**A table of mean nearest-neighbour distance and formation energy for crystals that contain carbon**

We calculated the mean nearest-neighbour distance and formation energy for 18 crystals that contain carbon and collected the results in the table below. The method was MACE-MPA-0, and the program was MACE 0.3.16.

| crystal | structure | mean nearest-neighbour distance (Å) | formation energy (eV/atom) |
|---|---|---|---|
| BC2N | P222_1 | 1.559 | -0.2002 |
| Ge2CO6 | C2 | 1.561 | -1.5116 |
| KLaC2O6 | C2/m | 1.571 | -2.3323 |
| SiSnC2 | P6_3mc | 1.973 | 0.3704 |
| TaCrC2 | P-6m2 | 2.040 | -0.0418 |
| Ti2HgC2 | P4mm | 2.114 | 0.0667 |
| Si4SnC | Cm | 2.132 | 0.3350 |
| Nb2VCN2 | Immm | 2.133 | -0.8126 |
| Ti2WC3 | I4/mmm | 2.162 | -0.6352 |
| Cu3HgC | Pm-3m | 2.166 | 0.4357 |
| MoC | rock salt | 2.178 | 0.1670 |
| TiTa2VC4 | P4/mmm | 2.179 | -0.7064 |
| Hf2Si3Sn2C3 | R3m | 2.182 | 0.2301 |
| HfTa7C5 | R3m | 2.186 | -0.6365 |
| TaWSiC | C2/m | 2.240 | -0.1857 |
| HfTaC2 | P2/m | 2.259 | -0.8872 |
| La4Zn8AsP3C4 | I4mm | 2.314 | -0.2544 |
| ZrHfC2 | Pmmn | 2.333 | -0.9488 |

We also compared the formation energy with the mean nearest-neighbour distance, but in this table the two showed no clear relation. Of all the crystals, ZrHfC2 had the largest mean nearest-neighbour distance (2.333 Å), while BC2N had the smallest (1.559 Å).